For 7 crystals that contain thallium, the table gives the shear modulus, product of resistivity and mean free path and bulk modulus as calculated with PBEsol in VASP 6.6.1.

```
crystal   structure  shear modulus (GPa)  resistivity × mean free path (×10⁻¹⁶ Ω m²)  bulk modulus (GPa)
La3TlC        Pm-3m                 36.5                                       21.61                  61
TlCu2S2      I4/mmm                 21.4                                       19.85                  51
Li2MgTl     Heusler                 20.0                                       11.25                  30
TlCu2Se2     I4/mmm                 19.9                                       20.66                  46
SrTl      CsCl type                 17.6                                       13.78                  30
Na2Tl        P6/mmm                  7.1                                       14.49                  16
TlCd         P4/mmm                  5.1                                        7.90                  40
```

- Of all the crystals listed, La3TlC has the largest product of resistivity and mean free path (21.61 ×10⁻¹⁶ Ω m²) and TlCd the smallest (7.90 ×10⁻¹⁶ Ω m²).
- On the whole, the product of resistivity and mean free path is larger where the shear modulus is higher.
- Against this tendency, Li2MgTl has a higher shear modulus than Na2Tl (20.0 GPa against 7.1 GPa) and still a smaller product of resistivity and mean free path (11.25 ×10⁻¹⁶ Ω m² against 14.49 ×10⁻¹⁶ Ω m²).